The table below lists the Young's modulus, elastic constant C44 and Debye temperature of 11 crystals that contain tin. All values were calculated with SevenNet-l3i5 in SevenNet.

| crystal | Young's modulus (GPa) | C44 (GPa) | elastic Debye temperature (K) |
|---|---|---|---|
| Fe6SiSn (R-3m) | 119 | 35.60 | 336.7 |
| Sn3N4 (P6_3/m) | 97 | 31.48 | 326.9 |
| SiSn2Pb (R3m) | 33 | 11.15 | 149.7 |
| Ta6InSn (Pm-3) | 113 | 25.50 | 211.9 |
| SnO2 (Fd-3m) | 119 | 63.12 | 393.8 |
| CaHf2SnO6 (P4/mmm) | 209 | 58.88 | 460.1 |
| HfGe2SnO8 (I-4) | 173 | 43.11 | 447.3 |
| Sc2Sn2O7 (Fd-3m) | 210 | 61.44 | 558.2 |
| Sn2SeS3 (R-3m) | 45 | 16.75 | 224.0 |
| BaSnO3 (cubic perovskite) | 223 | 89.65 | 487.9 |
| Ba2ScSnO6 (Fm-3m) | 171 | 62.44 | 450.9 |

The elastic constant C44 ranges from 11.15 GPa for SiSn2Pb to 89.65 GPa for BaSnO3. The table shows a tendency for the Debye temperature to increase along with the elastic constant C44, such that crystals with a higher elastic constant C44 mostly have a higher Debye temperature. A counterexample is provided by SnO2 and CaHf2SnO6. With an elastic constant C44 of 63.12 GPa, SnO2 exceeds the 58.88 GPa of CaHf2SnO6 in this respect, yet its Debye temperature is lower: 393.8 K, as opposed to 460.1 K for CaHf2SnO6. Taken as a group, the 6 crystals that contain oxygen reach a mean elastic constant C44 of 63.11 GPa. The mean for the rest of the table is 24.10 GPa.